## Films with (010) faces: calculated work function, density of states near the Fermi level and surface energy

The following table reports calculated work function, density of states near the Fermi level and surface energy for 8 films with (010) faces, obtained with PBE in GPAW.

```
crystal      crystal structure    film  work function (eV)  DOS within 0.2 eV of the Fermi level (states/eV per atom)  surface energy (J/m²)
VRuO4(010)                Cmmm  10.0 Å                 6.2                                                      0.755                    0.8
WMo(010)                  Cmmm   9.0 Å                 4.7                                                      0.821                    3.0
W3Mo(010)                 Immm   9.0 Å                 4.7                                                      0.725                    3.2
CuAgO2(010)               C2/m   8.5 Å                 4.5                                                      0.658                    1.1
NbMnP(010)                Pnma   5.4 Å                 4.3                                                      0.875                    2.5
ZrTe(010)                 Pnma   3.8 Å                 3.8                                                      1.162                    0.7
Zr2CoP(010)             P2_1/m   5.5 Å                 3.4                                                      1.027                    2.0
ScCoSi(010)               Pnma   4.0 Å                 3.4                                                      0.966                    1.9
```

The density of states near the Fermi level ranges from 0.658 states/eV per atom for CuAgO2(010) to 1.162 states/eV per atom for ZrTe(010). A higher density of states near the Fermi level is, for most of the crystals, accompanied by a smaller work function. This trend is not without exceptions. VRuO4(010) has a higher density of states near the Fermi level than CuAgO2(010) (0.755 states/eV per atom against 0.658 states/eV per atom), yet its work function is larger (6.2 eV against 4.5 eV).